### Mean nearest-neighbour distance, electron affinity and minimum direct gap for a set of films with (100) faces

The values of mean nearest-neighbour distance, electron affinity and minimum direct gap in this table are calculated, not measured. They come from HSE06 runs in the unnamed code for 13 films with (100) faces.

```
crystal           crystal structure    film  mean nearest-neighbour distance (Å)  electron affinity (eV)  minimum direct gap (eV)
Ba2ZrO4(100)                 I4/mmm   8.3 Å                                2.216                    0.82                     3.86
Sr2TiO4(100)                 I4/mmm   5.8 Å                                2.084                    1.34                     3.55
TeO2(100)                  P4_12_12   9.7 Å                                1.851                    2.37                     4.06
TaZn2N3(100)                 Cmc2_1  14.6 Å                                1.941                    2.73                     3.70
Sr2MgSb2(100)                Cmc2_1   9.5 Å                                2.984                    2.87                     1.07
SrCu2SiS4(100)                I-42m   6.1 Å                                2.293                    3.17                     2.55
Mg2ZnCd2S5(100)                Imm2   4.0 Å                                2.354                    3.19                     3.59
ZnP2(100)                    Pna2_1   9.2 Å                                2.232                    3.28                     2.39
InAg2BS4(100)                   I-4   5.5 Å                                2.121                    3.81                     2.13
Mg2Zn2HgSe5(100)              I-4m2   8.3 Å                                2.475                    3.84                     2.23
Ga2O3(100)                     Pbcn   3.7 Å                                1.892                    4.05                     3.62
AgSbS(100)                     Pnma  12.3 Å                                2.450                    4.19                     1.40
Pb3O4(100)                     Pbam  13.6 Å                                2.199                    4.31                     2.61
```

Where the mean nearest-neighbour distance is larger, the minimum direct gap is mostly smaller. Mg2ZnCd2S5(100) and InAg2BS4(100) do not fit the tendency. The mean nearest-neighbour distance is 2.354 Å for Mg2ZnCd2S5(100) and 2.121 Å for InAg2BS4(100). The minimum direct gap is 3.59 eV for Mg2ZnCd2S5(100) and 2.13 eV for InAg2BS4(100), so the minimum direct gap of Mg2ZnCd2S5(100) is larger. A similar mean nearest-neighbour distance does not mean a similar minimum direct gap. Ba2ZrO4(100) has 2.216 Å and 3.86 eV, while ZnP2(100) has 2.232 Å and 2.39 eV.